## Computed change in volume per atom, substitution energy and distance to the site's neighbours of sulfur-doped crystals

VASP calculations at the r2SCAN level provide the change in volume per atom, substitution energy and distance to the site's neighbours listed here for 11 sulfur-doped crystals.

| crystal | crystal structure | defect | change in volume (%) | substitution energy (eV) | mean distance to neighbours (Å) |
|---|---|---|---|---|---|
| Rb2Te | antifluorite | S-doped, cell of 24 atoms | −3.254 | 0.16 | 3.50 |
| InBP2 | R3m | S-doped, cell of 28 atoms | −1.113 | −0.25 | 1.92 |
| InAs | rock salt | S-doped, cell of 32 atoms | −0.360 | −1.38 | 2.83 |
| NiWP | P-62m | S-doped, cell of 27 atoms | 0.036 | 1.88 | 2.23 |
| In2SbAs | I-42d | S-doped, cell of 32 atoms | 0.400 | 0.11 | 2.68 |
| KB6 | Pm-3m | S-doped, cell of 28 atoms | 2.640 | −1.26 | 1.95 |
| SrTiO3 | I4/mcm | S-doped, cell of 40 atoms | 3.308 | 4.51 | 2.29 |
| Hf2TiCN2 | P3m1 | S-doped, cell of 24 atoms | 3.407 | 0.61 | 2.41 |
| SiC | P6_3mc | S-doped, cell of 32 atoms | 3.573 | 2.94 | 2.28 |
| PbO2 | rutile | S-doped, cell of 24 atoms | 3.989 | 2.39 | 2.52 |
| GaAgO2 | R-3m | S-doped, cell of 28 atoms | 4.165 | 2.92 | 2.28 |

For this set of crystals, distance to the site's neighbours and change in volume per atom vary without any clear connection. Close in distance to the site's neighbours (1.92 Å and 1.95 Å), S-doped InBP2 and S-doped KB6 are clearly apart in change in volume per atom (−1.113 % and 2.640 %).

For the defect energies, the defects are neutral and the reference for exchanged atoms is the pure elements.